Below are band gaps for 9 crystals that contain silicon. They come from calculations with PBE, carried out in Quantum ESPRESSO 7.5. The crystal structures had been relaxed with PBEsol before these calculations. The mean atomic mass is not a calculated result. It follows directly from the formula.

| crystal | structure | band gap (eV) | mean atomic mass (u) |
|---|---|---|---|
| Mg4SiGeO8 | F-43m | 4.01 | 23.3 |
| W3MoSi8 | Immm | 0.00 | 72.7 |
| Y2Si2O7 | C2/m | 5.01 | 31.5 |
| Si2GeSnO8 | C2/m | 2.60 | 31.3 |
| VCo2Si6 | P-3m1 | 0.00 | 37.5 |
| Si9Ge | I-4m2 | 0.52 | 32.5 |
| SiGe3O8 | C2/m | 2.37 | 31.2 |
| Hf2WMoSi4 | Pmm2 | 0.00 | 93.6 |
| ZnCdSiO4 | Imma | 1.17 | 38.6 |

For the 5 entries that contain oxygen, the mean band gap is 3.03 eV. The remaining entries give 0.13 eV. On the whole, the mean atomic mass falls as the band gap rises: where the band gap is larger, the mean atomic mass is mostly lower. The tendency does not hold for Y2Si2O7 and SiGe3O8. Although Y2Si2O7 has the larger band gap, 5.01 eV compared with 2.37 eV, its mean atomic mass of 31.5 u is higher than the 31.2 u of SiGe3O8.